Computed surface energy and mean nearest-neighbour distance for a set of films with (001) faces

Using SevenNet-0 calculations run in SevenNet, the surface energy and mean nearest-neighbour distance were determined for 7 films with (001) faces. The results are shown below.

```
crystal        crystal structure    film  surface energy (J/m²)  mean nearest-neighbour distance (Å)
SnP(001)               rock salt  22.4 Å                   0.28                                 2.73
PtBi2(001)                  Pa-3   6.7 Å                   0.42                                 2.76
LaBi(001)              rock salt  10.0 Å                   0.42                                 3.28
MnGaFeAs(001)               P2_1   9.4 Å                   0.92                                 2.40
AlPt(001)                  P2_13   7.3 Å                   1.07                                 2.55
SnO2(001)                   Pbcn  13.1 Å                   1.32                                 2.05
Ta4C5(001)                  I4/m   4.4 Å                   1.67                                 2.13
```

On the whole, the surface energy runs against the mean nearest-neighbour distance, with crystals of larger mean nearest-neighbour distance mostly showing a lower surface energy. A counterexample is provided by LaBi(001), whose mean nearest-neighbour distance of 3.28 Å is larger than the 2.73 Å of SnP(001), while its surface energy of 0.42 J/m² is higher than that of SnP(001), which is 0.28 J/m². Among all entries, the highest surface energy is found for Ta4C5(001) and the lowest surface energy for SnP(001), with values of 1.67 J/m² and 0.28 J/m² respectively.